Volume per atom, band gap and density of crystals of space group P-6 that contain nitrogen from calculation

Listed below are 6 crystals of space group P-6 that contain nitrogen with their volume per atom, band gap and density, all calculated with PBE in CP2K.

```
crystal   volume per atom (Å³)  band gap (eV)  density (g/cm³)
Zr3Sn3N8                17.581           0.97              5.0
Hf3Sn3N8                17.174           1.03              6.9
Ti3Sn3N8                15.740           1.44              4.6
ZrTaN2                  12.479           0.00             10.0
TaRuN2                  11.084           0.00             11.6
TiTaN2                  10.975           0.00              9.7
```

As a rule, though not always, the entries with a higher density show a smaller band gap. Consider Hf3Sn3N8 and Zr3Sn3N8. Although the density of Hf3Sn3N8 is higher (6.9 g/cm³ against 5.0 g/cm³), its band gap is larger: 1.03 eV against 0.97 eV. Crystals that contain tantalum, 3 in all, reach a mean band gap of 0.00 eV. The remaining ones come to 1.15 eV.